**Longitudinal speed of sound and shear modulus for a set of crystals of space group Cm**

Listed are 15 crystals of space group Cm together with their longitudinal speed of sound and shear modulus. The values were calculated in VASP 6.6.1 with PBEsol.

\begin{tabular}{lrr}
\hline
crystal & longitudinal speed of sound (km/s) & shear modulus (GPa) \\
\hline
Al2GaPN2 & 8.110 & 80 \\
B3SbAsP & 7.605 & 119 \\
ScAlIn2N4 & 7.304 & 116 \\
GaIn3N4 & 5.785 & 62 \\
TaAg2Pt2 & 4.377 & 81 \\
In2CdSnAs3P & 4.133 & 26 \\
Cd3HgS4 & 3.883 & 17 \\
AlIn2BiAs2 & 3.765 & 24 \\
CsRb3Pd2C4 & 3.608 & 14 \\
MgZn2CdTe4 & 3.572 & 17 \\
Mg2ZnCdTe4 & 3.513 & 14 \\
Mg3ZnCd2Te6 & 3.504 & 14 \\
K2IBrO6 & 3.474 & 16 \\
NaPTeH2O3 & 3.423 & 12 \\
CaMg2CdTe4 & 3.189 & 7 \\
\hline
\end{tabular}

Among the crystals listed, Al2GaPN2 has the highest longitudinal speed of sound, at 8.110 km/s, and CaMg2CdTe4 the lowest, at 3.189 km/s. Taken as a whole, the data suggest that a higher longitudinal speed of sound is usually accompanied by a higher shear modulus. Al2GaPN2 and ScAlIn2N4 illustrate that the relation is not strict: Al2GaPN2 has the higher longitudinal speed of sound of the two (8.110 km/s against 7.304 km/s), yet the lower shear modulus (80 GPa against 116 GPa).